The table lists the calculated Debye temperature and lattice thermal conductivity at 300 K of 9 crystals of space group R-3m, obtained at the PBEsol level with Quantum ESPRESSO.

\begin{tabular}{lrr}
\hline
crystal & elastic Debye temperature (K) & lattice thermal conductivity at 300 K (W/(m K)) \\
\hline
NaRhO2 & 507.7 & 36.69 \\
LiScS2 & 482.9 & 5.67 \\
CuScO2 & 459.0 & 14.16 \\
CuRhO2 & 378.7 & 64.12 \\
RbLaO2 & 319.1 & 4.49 \\
Ca2PBr & 310.9 & 2.22 \\
LaCuO2 & 284.8 & 13.60 \\
Sr2IN & 263.0 & 2.75 \\
MgPbSe2 & 246.0 & 1.64 \\
\hline
\end{tabular}

- No crystal in the table exceeded the Debye temperature of NaRhO2, which came to 507.7 K, and none fell below the 246.0 K of MgPbSe2.
- Crystals with a higher Debye temperature mostly had a higher lattice thermal conductivity at 300 K as well.
- A counterexample came from LiScS2 and CuRhO2: with 482.9 K the Debye temperature of LiScS2 was higher than the 378.7 K of CuRhO2, but its lattice thermal conductivity at 300 K of 5.67 W/(m K) was lower than 64.12 W/(m K).
- RbLaO2 and LaCuO2 likewise went against the trend. With 319.1 K, RbLaO2 had a higher Debye temperature than LaCuO2 with 284.8 K, while the lattice thermal conductivity at 300 K of RbLaO2, 4.49 W/(m K), was lower than that of LaCuO2, 13.60 W/(m K).